Here we collect 12 elemental crystals together with their Fermi velocity and density of states near the Fermi level. Every value was calculated with PBEsol, using FLEUR MaX-R8.1. The crystal structures used here had been relaxed beforehand with r2SCAN.

```json
[
  {"crystal": "Sc (fcc)", "mean Fermi velocity (×10⁵ m/s)": 2.58, "DOS within 0.2 eV of the Fermi level (states/eV per atom)": 2.03},
  {"crystal": "Ta (fcc)", "mean Fermi velocity (×10⁵ m/s)": 5.57, "DOS within 0.2 eV of the Fermi level (states/eV per atom)": 1.23},
  {"crystal": "Ir (hcp)", "mean Fermi velocity (×10⁵ m/s)": 5.33, "DOS within 0.2 eV of the Fermi level (states/eV per atom)": 1.17},
  {"crystal": "Nb (Fddd)", "mean Fermi velocity (×10⁵ m/s)": 5.60, "DOS within 0.2 eV of the Fermi level (states/eV per atom)": 1.13},
  {"crystal": "Ir (fcc)", "mean Fermi velocity (×10⁵ m/s)": 7.83, "DOS within 0.2 eV of the Fermi level (states/eV per atom)": 0.92},
  {"crystal": "Sb (bcc)", "mean Fermi velocity (×10⁵ m/s)": 14.09, "DOS within 0.2 eV of the Fermi level (states/eV per atom)": 0.63},
  {"crystal": "Mo (bcc)", "mean Fermi velocity (×10⁵ m/s)": 7.85, "DOS within 0.2 eV of the Fermi level (states/eV per atom)": 0.63},
  {"crystal": "Sn (I4/mmm)", "mean Fermi velocity (×10⁵ m/s)": 14.83, "DOS within 0.2 eV of the Fermi level (states/eV per atom)": 0.55},
  {"crystal": "In (Pm-3m)", "mean Fermi velocity (×10⁵ m/s)": 13.24, "DOS within 0.2 eV of the Fermi level (states/eV per atom)": 0.55},
  {"crystal": "Sb (Pm-3m)", "mean Fermi velocity (×10⁵ m/s)": 15.79, "DOS within 0.2 eV of the Fermi level (states/eV per atom)": 0.49},
  {"crystal": "Mg (fcc)", "mean Fermi velocity (×10⁵ m/s)": 10.86, "DOS within 0.2 eV of the Fermi level (states/eV per atom)": 0.48},
  {"crystal": "Ag (P6_3/mmc)", "mean Fermi velocity (×10⁵ m/s)": 13.42, "DOS within 0.2 eV of the Fermi level (states/eV per atom)": 0.28}
]
```

Crystals with a higher Fermi velocity mostly have a lower density of states near the Fermi level. One exception: Sb (bcc) has a higher Fermi velocity than Mg (14.09 ×10⁵ m/s against 10.86 ×10⁵ m/s), while its density of states near the Fermi level is higher (0.63 states/eV per atom against 0.48 states/eV per atom). The density of states near the Fermi level ranges from 0.28 states/eV per atom for Ag up to 2.03 states/eV per atom for Sc.